# Calculated density and volume per atom of crystals of space group R-3m

The following table holds calculated density and volume per atom for 14 crystals of space group R-3m. The calculations used PET-OMAD-S and were run in UPET. The mean atomic mass requires no calculation of the crystal. It follows from the formula alone.

| crystal | density (g/cm³) | mean atomic mass (u) | volume per atom (Å³) |
|---|---|---|---|
| Si3Ge | 2.941 | 39.22 | 22.1 |
| Sc2C | 3.276 | 33.97 | 17.2 |
| Cu2O | 3.716 | 47.70 | 21.3 |
| Sc2TiB6 | 4.018 | 22.52 | 9.3 |
| LiVO2 | 4.557 | 22.47 | 8.2 |
| Co3RuSi8 | 5.335 | 41.88 | 13.0 |
| YTeF | 5.535 | 78.50 | 23.6 |
| CuSbS2 | 5.751 | 62.36 | 18.0 |
| PbCN2 | 5.981 | 61.81 | 17.2 |
| GeSb2Te2Se2 | 6.576 | 104.18 | 26.3 |
| CdPb3Te2Se2 | 8.152 | 143.39 | 29.2 |
| CuBiTe2 | 8.567 | 131.93 | 25.6 |
| PdRuO2 | 8.948 | 59.87 | 11.1 |
| Hf3Nb2C5 | 11.102 | 78.13 | 11.7 |

As a tendency, the mean atomic mass is higher in those crystals whose volume per atom is larger. Si3Ge and Hf3Nb2C5 depart from this pattern. The volume per atom is larger for Si3Ge (22.1 Å³) than for Hf3Nb2C5 (11.7 Å³), yet the mean atomic mass of Si3Ge, at 39.22 u, is lower than the 78.13 u found for Hf3Nb2C5.